# Mean nearest-neighbour distance, minimum direct gap and minimum optical phonon frequency of crystals that contain arsenic

The table below gives the mean nearest-neighbour distance, minimum direct gap and minimum optical phonon frequency of 9 crystals that contain arsenic. All values come from revPBE+D3(BJ) calculations carried out in CP2K.

```
crystal      structure  mean nearest-neighbour distance (Å)  minimum direct gap (eV)  min. optical phonon at Γ (cm⁻¹)
AlInSbAs            Pm                               2.5564                    0.251                               49
Al3B2As3P2        Imm2                               2.2015                    0.377                               66
In2AsP           P-4m2                               2.5771                    0.185                               50
SnPbAsP            R3m                               2.5909                    0.712                               31
As2Se3            C2/m                               2.5440                    0.533                               62
AlInAsP           P3m1                               2.4553                    0.856                               58
Al3As2P           Imm2                               2.3752                    1.684                               94
As2S3             C2/m                               2.3931                    0.826                               73
Al3In2As3P2       Imm2                               2.4386                    1.426                               47
```

As a rule, though not without exception, the crystals with the larger mean nearest-neighbour distance show the lower minimum optical phonon frequency. One exception concerns In2AsP and Al3In2As3P2: In2AsP has the larger mean nearest-neighbour distance, 2.5771 Å compared with 2.4386 Å, but its minimum optical phonon frequency, 50 cm⁻¹, is higher than the 47 cm⁻¹ of Al3In2As3P2. Al3As2P shows the highest minimum optical phonon frequency in the table (94 cm⁻¹), while SnPbAsP shows the lowest (31 cm⁻¹).